### Computed band gap and elastic constant C12 of crystals of space group P3m1

For 6 crystals of space group P3m1, the band gap and elastic constant C12 were calculated with PBEsol in GPAW and collected in the table below.

```
crystal,band gap (eV),C12 (GPa)
WMoC,0.000,153
Al3CuAg,0.000,88
CuAgBr2,0.336,35
CsRbSnF6,5.558,21
NaLi5As2,0.769,18
CsTiTlCl6,2.144,12
```

Where the band gap was larger, the elastic constant C12 was mostly lower. An example that did not follow was CsRbSnF6 against NaLi5As2. The band gap was 5.558 eV for CsRbSnF6 and 0.769 eV for NaLi5As2, yet the elastic constant C12 of CsRbSnF6 (21 GPa) was higher than that of NaLi5As2 (18 GPa).